I calculated the density, volume per atom and net spin moment per atom for 8 crystals of two elements with PBE+U, using the unnamed plane-wave code, and list the results below.

```
crystal   structure  density (g/cm³)  volume per atom (Å³)  net moment per atom (μB)
GdCd      CsCl type             8.27                  27.1                      3.91
NdTe      rock salt             6.99                  32.3                      1.64
NdSe      rock salt             6.94                  26.7                      1.60
CoO       rock salt             6.39                   9.7                      1.37
NdS       rock salt             6.18                  23.7                      1.59
FeO       rock salt             5.83                  10.2                      2.00
FeF2         rutile             4.04                  12.9                      0.00
TmMg3    Cu3Au type             3.74                  26.8                      0.27
```

I find the largest value of net spin moment per atom for GdCd, 3.91 μB, and the smallest for FeF2, 0.00 μB. On the whole, the net spin moment per atom rises with the density, though not for every pair. The tendency does not hold for NdSe and FeO. Although NdSe has the higher density, 6.94 g/cm³ compared with 5.83 g/cm³, its net spin moment per atom of 1.60 μB is smaller than the 2.00 μB of FeO. Replacing one element by the next in its group raises the net spin moment per atom at every step (NdS 1.59 μB, NdSe 1.60 μB, NdTe 1.64 μB).